Listed below are 9 crystals of space group Pc that contain silicon together with their band gap, lattice parameter a and density, each obtained from a PBE calculation in VASP 6.6.1.

| crystal | band gap (eV) | a (Å) | density (g/cm³) |
|---|---|---|---|
| PdPtSiGe | 0.00 | 7.2534 | 10.43 |
| Ti3PdSi4 | 0.00 | 6.1564 | 5.00 |
| HfCd2SiN4 | 1.36 | 5.6116 | 7.23 |
| Cd2SiSnN4 | 0.61 | 5.5721 | 6.32 |
| Cd2SiGeN4 | 1.20 | 5.3997 | 6.16 |
| Na2ZnSiO4 | 3.17 | 5.3381 | 3.24 |
| Mg2SiSnN4 | 2.14 | 5.2859 | 4.18 |
| MgZnSi2N4 | 3.37 | 5.0534 | 3.92 |
| HfSiO4 | 4.15 | 4.7013 | 7.53 |

- In terms of lattice parameter a, PdPtSiGe (7.2534 Å) and HfSiO4 (4.7013 Å) mark the two ends of the range.
- Taken as a whole, the table suggests that a smaller lattice parameter a usually accompanies a larger band gap.
- One departure from the trend involves HfCd2SiN4 and Cd2SiSnN4. The band gap is 1.36 eV for HfCd2SiN4 and 0.61 eV for Cd2SiSnN4, whereas the lattice parameter a is 5.6116 Å and 5.5721 Å respectively, so the lattice parameter a of HfCd2SiN4 is larger despite its larger band gap.